The following table holds results for 10 crystals that contain germanium, namely their density of states near the Fermi level, volume per atom and formation energy. These were computed with PBEsol in Quantum ESPRESSO. The mean atomic mass is taken from the formula of each crystal and does not come from the calculations.

```
crystal      structure  mean atomic mass (u)  DOS within 0.2 eV of the Fermi level (states/eV per atom)  volume per atom (Å³)  formation energy (eV/atom)
HfGeSnC            R3m                  95.5                                                        0.5                 19.36                       0.449
MoGe             P2_13                  84.3                                                        0.7                 15.12                      -0.180
Ge3Sn            Fm-3m                  84.1                                                        0.6                 20.24                       0.245
GeSn2C           P-4m2                  80.5                                                        0.2                 21.61                       0.631
MoGe2           I4/mmm                  80.4                                                        0.2                 14.85                      -0.240
Pd4Si3Ge            R3                  72.8                                                        0.3                 14.40                      -0.435
HfGeN2            C2/m                  69.8                                                        0.1                 13.12                      -0.895
ZnGeS2            R-3m                  50.5                                                        0.1                 17.41                      -0.404
Ti2NbSi4Ge2       C222                  49.6                                                        0.3                 14.53                      -0.596
Ga2GeS4          I-4m2                  48.6                                                        0.2                 18.25                      -0.395
```

As a general tendency, the volume per atom and the formation energy rise together: crystals whose volume per atom is larger usually have a higher formation energy. MoGe2 and ZnGeS2 are one counterexample. The volume per atom of ZnGeS2 (17.41 Å³) is larger than that of MoGe2 (14.85 Å³), but the formation energy of ZnGeS2 (-0.404 eV/atom) is lower than that of MoGe2 (-0.240 eV/atom).